The table below lists 14 point defects in crystals that contain cadmium with their maximum gap near the Fermi level and outward shift of the neighbours. All values were calculated with PBEsol in VASP.

| crystal | crystal structure | defect | max. gap near the Fermi level (eV) | mean outward shift of neighbours (Å) |
|---|---|---|---|---|
| ZnCdHgSe3 | Imm2 | Cd vacancy, cell of 29 atoms | 0.28 | -0.3 |
| ZnCd6S7 | Cm | Cd vacancy (site 4 of 6), cell of 27 atoms | 1.26 | -0.1 |
| MgCd2AsP | P3m1 | Cd vacancy (next to 3 As, 3 Cd and 1 P), cell of 29 atoms | 0.24 | -0.2 |
| Cd4Te2SeS | Pm | Te vacancy (site 1 of 2), cell of 31 atoms | 0.60 | -0.3 |
| MgCdTe2 | P3m1 | Cd-on-Mg antisite, cell of 36 atoms | 1.24 | 0.0 |
| ZnCdSe2 | P-4m2 | Cd-on-Zn antisite, +3% biaxial strain in the (001) plane, cell of 32 atoms | 0.69 | 0.2 |
| Zn3Cd2HgTe6 | P3m1 | Cd vacancy (site 2 of 2), cell of 35 atoms | 0.30 | -0.3 |
| Zn5CdSe3S3 | P3m1 | S-on-Se antisite (next to 3 Cd and 1 Zn), cell of 36 atoms | 0.99 | -0.1 |
| CdGeH2O4 | Pm | Cd vacancy, cell of 31 atoms | 2.05 | -0.1 |
| ZnCd2Te2S | P3m1 | Te-on-Cd antisite (next to 3 S and 1 Te), cell of 24 atoms | 0.38 | 0.1 |
| MgCd4Te2Se3 | Cm | Se vacancy (next to 4 Cd), cell of 29 atoms | 1.23 | -0.2 |
| Mg3CdTe3Se | Pmm2 | Mg vacancy (next to 4 Te), cell of 31 atoms | 1.41 | -0.3 |
| Mg3CdF8 | P2/m | F vacancy (site 4 of 4), cell of 23 atoms | 3.67 | 0.2 |
| MgCd2S3 | P3m1 | S vacancy (next to 4 Cd), cell of 23 atoms | 1.35 | -0.4 |

Looking at the maximum gap near the Fermi level column, the values range from 0.24 eV for the Cd vacancy in MgCd2AsP up to 3.67 eV for the F vacancy in Mg3CdF8. If you sort the crystals by outward shift of the neighbours, the maximum gap near the Fermi level does not rise or fall in any clear pattern.